**Volume per atom and minimum direct gap of crystals of three elements**

The values below are calculated with PBEsol+SOC in VASP and cover the volume per atom and minimum direct gap of 13 crystals of three elements. Unlike the other columns, the mean atomic mass comes directly from the formula rather than from the calculations.

| crystal | volume per atom (Å³) | mean atomic mass (u) | minimum direct gap (eV) |
|---|---|---|---|
| Mg4As2S (P-6m2) | 25.97 | 39.87 | 0.550 |
| AlGa3P4 (P-43m) | 20.18 | 45.01 | 1.488 |
| Mg4As2Te (P-6m2) | 29.41 | 53.52 | 0.785 |
| Al2SbAs (P-4m2) | 26.01 | 62.66 | 0.443 |
| RbTaO3 (cubic perovskite) | 13.08 | 62.88 | 2.243 |
| Ga3AlAs4 (P-43m) | 22.75 | 66.98 | 0.643 |
| TaAgO3 (cubic perovskite) | 12.38 | 67.36 | 1.991 |
| AlAgSe2 (P6_3/mmc) | 22.79 | 73.20 | 0.907 |
| ScNiSb (half-Heusler) | 18.33 | 75.14 | 1.257 |
| MgZnTe2 (P-4m2) | 30.66 | 86.22 | 1.254 |
| ScPdSb (half-Heusler) | 20.78 | 91.05 | 1.166 |
| ScPtSb (half-Heusler) | 20.94 | 120.60 | 0.729 |
| SnPbSe2 (R-3m) | 27.18 | 120.96 | 0.314 |

The minimum direct gap and the volume per atom run in opposite directions, with a larger minimum direct gap generally going with a smaller volume per atom. The tendency does not hold for MgZnTe2 and Ga3AlAs4. With a minimum direct gap of 1.254 eV, MgZnTe2 exceeds Ga3AlAs4 (0.643 eV) in this respect, but its volume per atom of 30.66 Å³ is larger than that of Ga3AlAs4, which is 22.75 Å³. Moving one element down its group gives the series ScNiSb 18.33 Å³, ScPdSb 20.78 Å³, ScPtSb 20.94 Å³, and the volume per atom grows at each step. The volume per atom separates ScNiSb (18.33 Å³) clearly from MgZnTe2 (30.66 Å³), even though their values of minimum direct gap are nearly equal at 1.257 eV and 1.254 eV. The volume per atom ranges from 12.38 Å³ for TaAgO3 to 30.66 Å³ for MgZnTe2.